A comparison of crystals that contain rhenium by volume per atom and density

I used the unnamed code with r2SCAN to calculate the volume per atom and density for 6 crystals that contain rhenium. The table gives the values I obtained.

\begin{tabular}{lrrr}
\hline
crystal & structure & volume per atom (Å³) & density (g/cm³) \\
\hline
ReB & I4\_1/amd & 10.071 & 16.243 \\
UReB4 & Cmmm & 10.175 & 12.716 \\
ReMoB2 & P2/c & 10.135 & 12.443 \\
ReMoB2 & I-4m2 & 10.142 & 12.434 \\
ReTeS & F-43m & 21.693 & 8.825 \\
RbReO4 & I4\_1/a & 18.776 & 4.948 \\
\hline
\end{tabular}

The density ranges from 4.948 g/cm³ for RbReO4 to 16.243 g/cm³ for ReB. In general I found that a larger volume per atom goes together with a lower density, but not in every case. An example that breaks the pattern is UReB4 compared with ReMoB2 (P2/c). Its volume per atom (10.175 Å³) is larger than that of ReMoB2 (P2/c) (10.135 Å³), and still its density (12.716 g/cm³) is higher than the 12.443 g/cm³ of ReMoB2 (P2/c).